### Densities of states near the Fermi level: calculated values for crystals of four elements

This table gives calculated values of the densities of states near the Fermi level for 14 crystals of four elements, obtained with AM05 in VASP. Structural relaxation preceded the calculations and was done with r2SCAN. The mean atomic mass is not a calculated result. It follows directly from the chemical formula.

| crystal | structure | mean atomic mass (u) | DOS within 0.2 eV of the Fermi level (states/eV per atom) |
|---|---|---|---|
| Zn2Pb2As3P | C2 | 100.11 | 0.050 |
| AlB3AsN3 | Cm | 22.04 | 0.127 |
| TaPb2BiO6 | P4/mmm | 90.03 | 0.179 |
| GaTlTeS | Fmmm | 108.44 | 0.224 |
| Si2Ge2SnC | I-4m2 | 55.36 | 0.262 |
| HfPdTe2S2 | P2/m | 100.70 | 0.312 |
| In2Au2SnSb | R3m | 144.01 | 0.343 |
| MgZn3P2S | P4/mmm | 44.92 | 0.357 |
| ZrTiSi3Ge | C2 | 49.33 | 0.364 |
| MgZn3Bi2S | P4/mmm | 95.78 | 0.386 |
| TaNbCN | P3m1 | 74.97 | 0.519 |
| ZrTiMo2Si4 | Pmm2 | 55.42 | 0.641 |
| NbVSiC | R3m | 45.99 | 0.932 |
| TaNbCo2Ru2 | Imm2 | 98.98 | 1.371 |

The table shows no clear relation between mean atomic mass and density of states near the Fermi level. Although the mean atomic mass of HfPdTe2S2 (100.70 u) is close to that of TaNbCo2Ru2 (98.98 u), the density of states near the Fermi level of HfPdTe2S2 is 0.312 states/eV per atom, clearly different from the 1.371 states/eV per atom of TaNbCo2Ru2. The mean density of states near the Fermi level is 0.941 states/eV per atom for the 3 crystals that contain niobium and 0.295 states/eV per atom for all others. TaNbCo2Ru2 has the highest density of states near the Fermi level in the table (1.371 states/eV per atom). The lowest density of states near the Fermi level is found for Zn2Pb2As3P (0.050 states/eV per atom).